# Calculated band gap, mean nearest-neighbour distance and formation energy for crystals that contain oxygen

Below are the band gap, mean nearest-neighbour distance and formation energy of 7 crystals that contain oxygen. None of these numbers are measured. They come from PBEsol calculations done in VASP.

| crystal | band gap (eV) | mean nearest-neighbour distance (Å) | formation energy (eV/atom) |
|---|---|---|---|
| La2SbO2 (I4/mmm) | 0.0 | 2.599 | -2.78 |
| YCu3Bi2O6 (C2/m) | 1.6 | 1.939 | -1.41 |
| TiNbW2O8 (Pmmm) | 0.0 | 1.983 | -2.38 |
| K3W4O12 (Im-3m) | 0.0 | 2.073 | -2.26 |
| Cs2K3CuTeO2 (P-4m2) | 0.8 | 2.570 | -1.06 |
| ZnCdSnO3 (P3m1) | 0.0 | 2.104 | -1.11 |
| CaMg5W2O12 (P-1) | 2.7 | 1.957 | -2.61 |

Comparing the formation energy with the band gap across the table, no obvious trend shows up. One thing to be aware of is that PBEsol band gaps are usually smaller than measured band gaps.